**Single layers, with calculated minimum direct gap and mean nearest-neighbour distance**

Calculations with AM05 in Quantum ESPRESSO 7.5 gave the minimum direct gap and mean nearest-neighbour distance of 10 single layers, which are collected in the table.

| crystal | minimum direct gap (eV) | mean nearest-neighbour distance (Å) |
|---|---|---|
| GaBCO | 1.36 | 1.755 |
| InBCO | 0.73 | 1.877 |
| PtS2 | 1.92 | 2.374 |
| PtSe2 | 1.57 | 2.494 |
| MoSe2 | 1.60 | 2.511 |
| HfSnS4 | 0.96 | 2.540 |
| Zr3HfS8 | 1.02 | 2.541 |
| ZrSnS4 | 0.83 | 2.549 |
| PtTe2 | 1.07 | 2.674 |
| MoTe2 | 1.21 | 2.705 |

The mean nearest-neighbour distance ranges from 1.755 Å for GaBCO to 2.705 Å for MoTe2. In this table the mean nearest-neighbour distance and the minimum direct gap show no clear relation.